This entry collects formation energy, lattice parameter c and maximum atomic spin moment for 7 crystals of space group Cmmm. The values come from LDA calculations carried out in SIESTA 5.4.2.

| crystal | formation energy (eV/atom) | c (Å) | max. spin moment of an atom (μB) |
|---|---|---|---|
| TiTaO4 | −3.4222 | 2.9525 | 0.00 |
| VPO4 | −2.5324 | 2.6536 | 1.12 |
| NbCrO4 | −2.7357 | 2.9893 | 2.48 |
| NbCrSe4 | −0.4747 | 3.5186 | 2.35 |
| FeNiPt2 | −0.1481 | 2.6740 | 2.89 |
| NbCrS4 | −0.9353 | 3.3048 | 1.76 |
| NbVO4 | −3.0312 | 2.9218 | 1.33 |

The maximum atomic spin moment and the formation energy tend to go up and down together across the table. Compare NbCrS4 and NbCrO4: the formation energy is higher for NbCrS4 (−0.9353 eV/atom as opposed to −2.7357 eV/atom), yet the maximum atomic spin moment of NbCrS4 is smaller, at 1.76 μB against 2.48 μB.